## Table of band gap and mean nearest-neighbour distance for crystals that contain zinc

What follows is a table of band gap and mean nearest-neighbour distance for 9 crystals that contain zinc, computed with PBEsol+D3 in SIESTA.

```
crystal      structure  band gap (eV)  mean nearest-neighbour distance (Å)
Mg3Zn5O8            Pm          1.682                                1.965
CdZnS2             R3m          1.525                                2.364
Mg3Zn3Se4O2        R32          0.000                                2.262
Mg5ZnSe6          Cmmm          0.852                                2.682
ZnCd5SeS5         P31m          1.286                                2.437
Zn4S3O           P-43m          1.246                                2.130
K3ZnH5          I4/mcm          3.524                                2.104
ZnCdSn2O6           R3          0.745                                2.066
MgZnI4            P2/m          2.122                                2.849
```

If you sort the crystals by mean nearest-neighbour distance, the band gap jumps around without any clear trend. Although Zn4S3O and K3ZnH5 hardly differ in mean nearest-neighbour distance (2.130 Å, 2.104 Å), they differ clearly in band gap (1.246 eV, 3.524 eV). MgZnI4 has the largest mean nearest-neighbour distance in the table, at 2.849 Å. The smallest mean nearest-neighbour distance belongs to Mg3Zn5O8, at 1.965 Å.